The table below lists volume per atom and density for 20 crystals of two elements, all calculated with PBE in VASP 6.6.1.

\begin{tabular}{lrrr}
\hline
crystal & structure & volume per atom (Å³) & density (g/cm³) \\
\hline
Rb2Sb & Pn-3m & 86.99 & 1.9 \\
Y2I3 & P-3m1 & 33.08 & 5.6 \\
BeTe6 & R-3 & 31.97 & 5.7 \\
PTe3 & Cu3Au type & 24.96 & 6.9 \\
TlMo & rock salt & 21.93 & 11.4 \\
OsTe & rock salt & 20.41 & 12.9 \\
CrCd2 & P6/mmm & 20.03 & 7.7 \\
ScAl3 & P6/mmm & 20.02 & 2.6 \\
In2C & C2/m & 18.33 & 7.3 \\
InRu2 & P4/mmm & 17.42 & 10.1 \\
MgS3 & P6\_3/mmc & 17.33 & 2.9 \\
Mg2Co & P6/mmm & 16.04 & 3.7 \\
LiOs2 & cubic Laves & 15.91 & 13.5 \\
PtF2 & P4/mmm & 15.52 & 8.3 \\
LiOs2 & Immm & 13.41 & 16.0 \\
AuB & rock salt & 12.98 & 13.3 \\
NiOs & P4/mmm & 12.64 & 16.4 \\
B3As2 & P-3m1 & 11.92 & 5.1 \\
B5C2 & C2/m & 6.90 & 2.7 \\
C2N & Pn-3m & 6.66 & 3.2 \\
\hline
\end{tabular}

Rb2Sb comes out on top for volume per atom with 86.99 Å³, while C2N sits at the bottom with 6.66 Å³. There is no obvious pattern connecting volume per atom with density in the table.

To get density in g/cm³, take the mean atomic mass in u, divide by the volume per atom in Å³, and multiply by 1.6605. Although InRu2 and MgS3 nearly match in volume per atom, at 17.42 Å³ and 17.33 Å³, they are well apart in density, at 10.1 g/cm³ and 2.9 g/cm³.